**Ionisation energy and electron affinity across sheets that contain selenium**

For 13 sheets that contain selenium, the table gives the ionisation energy and electron affinity as calculated with LDA in Quantum ESPRESSO. Structures come from an earlier relaxation with rev-vdW-DF2.

```
crystal                form  ionisation energy (eV)  electron affinity (eV)
B2SeC              4 layers                   4.141                   4.019
MoTeSe             2 layers                   5.678                   4.661
Sc2Ge2Se5          2 layers                   6.014                   5.219
Ge2TeSe        single layer                   4.554                   3.992
Ti2Tl2AsPSe10  single layer                   5.908                   5.028
MgIn2Se4           2 layers                   5.516                   5.186
GeSb2Te3Se     single layer                   5.309                   4.985
PdSeO3         single layer                   5.466                   4.444
GeSe           single layer                   4.798                   3.695
GeSnSe2        single layer                   5.035                   4.260
PtSnSe4        single layer                   5.651                   4.932
WSe2           single layer                   5.370                   3.757
WTeSe              2 layers                   4.992                   3.908
```

- Sc2Ge2Se5 has the largest electron affinity in the table, 5.219 eV, and GeSe the smallest electron affinity, 3.695 eV.
- On the whole, the electron affinity is larger where the ionisation energy is higher.
- Not all crystals follow this. WSe2 has a higher ionisation energy than B2SeC (5.370 eV against 4.141 eV) but a smaller electron affinity (3.757 eV against 4.019 eV).
- Compare GeSb2Te3Se and WSe2: nearly equal ionisation energy (5.309 eV, 5.370 eV), clearly different electron affinity (4.985 eV, 3.757 eV).